**Point defects in crystals that contain cobalt compared by density of states near the Fermi level and defect formation energy**

Using GPAW with r2SCAN, we computed the density of states near the Fermi level and defect formation energy of 15 point defects in crystals that contain cobalt. The table summarizes the results.

```
crystal    crystal structure                                                defect  DOS within 0.4 eV of the Fermi level (states/eV per atom)  defect formation energy (eV)
CoNiPdSi6               P3m1                   Pd-on-Ni antisite, cell of 36 atoms                                                      0.166                           0.8
Co3NiSi8               Pm-3m                   Si-on-Co antisite, cell of 24 atoms                                                      0.216                           3.1
CoNiPtSi6               P3m1                          Ni vacancy, cell of 35 atoms                                                      0.217                           2.9
CoNiSi4                 R-3m                   Si-on-Ni antisite, cell of 24 atoms                                                      0.235                           3.5
CoNi2Si6              I4/mmm                   Si-on-Co antisite, cell of 36 atoms                                                      0.243                           4.3
CoNi3Si8              I4/mmm     Si-on-Ni antisite (site 1 of 2), cell of 24 atoms                                                      0.271                           4.0
CoS2                    Pa-3                          Co vacancy, cell of 23 atoms                                                      0.302                           1.6
Al5Co2              P6_3/mmc     Al-on-Co antisite (6-fold site), cell of 28 atoms                                                      0.305                           4.2
AlCo               CsCl type                          Co vacancy, cell of 31 atoms                                                      0.362                           1.3
Al2CoRu               P4/mmm                   Al-on-Ru antisite, cell of 32 atoms                                                      0.403                           0.6
Zr4Co7Ge6              Im-3m                          Zr vacancy, cell of 33 atoms                                                      0.501                           3.6
LiCoAs                P4/nmm                   As-on-Co antisite, cell of 24 atoms                                                      0.528                           1.8
TiCoSi                 P-62m  Si vacancy (next to 3 Co and 6 Ti), cell of 26 atoms                                                      0.589                           3.5
Zr4Co7Si6              Im-3m     Si-on-Co antisite (6-fold site), cell of 34 atoms                                                      0.625                           3.0
CoNi                    R-3m                   Co-on-Ni antisite, cell of 32 atoms                                                      0.963                           0.0
```

In this set, the defect formation energy is highest for the Si-on-Co antisite in CoNi2Si6 (4.3 eV) and lowest for the Co-on-Ni antisite in CoNi (0.0 eV). No clear link between defect formation energy and density of states near the Fermi level appears in these data. Mean defect formation energy: 3.1 eV for the 8 crystals that contain silicon, 1.9 eV for the others. Each defect is neutral, with its energy given for atoms exchanged with the pure elements.